Calculated formation energy, mean nearest-neighbour distance and density for crystals of three elements

This table gives calculated values of the formation energy, mean nearest-neighbour distance and density for 8 crystals of three elements, obtained with PBE+D3(BJ) in VASP. Unlike the calculated properties, the mean atomic mass requires nothing beyond the formula.

```
crystal          mean atomic mass (u)  formation energy (eV/atom)  mean nearest-neighbour distance (Å)  density (g/cm³)
LuAlO3 (P3m1)                      50                      -3.197                                1.934            7.146
CdSn5O6 (P4mm)                     67                      -1.230                                2.232            6.300
W4Se3S5 (P3m1)                     94                      -0.789                                2.451            8.570
W2Se3S (P-3m1)                    106                      -0.645                                2.495            9.165
VSn3S8 (P2/m)                      55                      -0.571                                2.490            4.359
InB7N8 (Pmm2)                      19                      -0.491                                1.502            3.046
Pt5Se8S2 (C2/m)                   111                      -0.390                                2.481            9.553
AsTe3H (R-3)                       92                       0.248                                2.390            6.662
```

No crystal in the table exceeds the density of Pt5Se8S2, which is 9.553 g/cm³, and none falls below that of InB7N8, which is 3.046 g/cm³. As a rule, a higher mean atomic mass goes with a higher density, though not in every case. Compare CdSn5O6 (mean atomic mass 67 u, density 6.300 g/cm³) with LuAlO3 (mean atomic mass 50 u, density 7.146 g/cm³). The mean atomic mass is higher for CdSn5O6, but the density is lower, contrary to the tendency. The atoms of CdSn5O6 are heavier, yet CdSn5O6 is less dense than LuAlO3. The reason is the volume per atom: 17.6 Å³ for CdSn5O6 against 11.6 Å³ for LuAlO3. Density is mean atomic mass divided by volume per atom, so the extra volume more than offsets the extra mass. Of the crystals in the table, 3 contain selenium. Their mean density is 9.096 g/cm³, against 5.503 g/cm³ for the remaining crystals.